## Calculated maximum gap near the Fermi level, substitution energy and change in volume per atom: arsenic-doped crystals

This table covers 9 arsenic-doped crystals. For each crystal it gives maximum gap near the Fermi level, substitution energy and change in volume per atom, as calculated with PBE in VASP.

| crystal | crystal structure | defect | max. gap near the Fermi level (eV) | substitution energy (eV) | change in volume (%) |
|---|---|---|---|---|---|
| Li2TaNbO6 | R3 | As-doped, cell of 40 atoms | 1.33 | 6.3 | 7.8 |
| Li3PO4 | Pmn2_1 | As-doped, cell of 32 atoms | 4.90 | 4.0 | 2.3 |
| K2S | antifluorite | As-doped, cell of 24 atoms | 1.35 | 2.9 | 2.6 |
| Ca2ZrHfS6 | R3 | As-doped, cell of 30 atoms | 0.46 | 2.6 | 1.2 |
| Li3SbTe4 | P-43m | As-doped, cell of 32 atoms | 0.36 | 1.7 | -1.7 |
| Sb2O5 | C2/c | As-doped, cell of 28 atoms | 0.58 | 1.2 | -0.1 |
| Ti2Pt2SiGe | P-4m2 | As-doped, cell of 24 atoms | 0.85 | 0.8 | 0.2 |
| Si9Ge | R3m | As-doped, cell of 30 atoms | 0.48 | 0.6 | 0.2 |
| AlGaIn4P6 | Pm | As-doped, cell of 24 atoms | 0.75 | 0.0 | 1.0 |

The substitution energy and the change in volume per atom tend to rise together in this table. One exception is As-doped Li3SbTe4. Its substitution energy of 1.7 eV exceeds the 0.0 eV of As-doped AlGaIn4P6. Its change in volume per atom, -1.7 %, is nevertheless smaller than the 1.0 % of As-doped AlGaIn4P6. The substitution energy ranges from 0.0 eV for As-doped AlGaIn4P6 to 6.3 eV for As-doped Li2TaNbO6. All defects here carry no charge. Atoms are exchanged with the pure elements in the energy reference.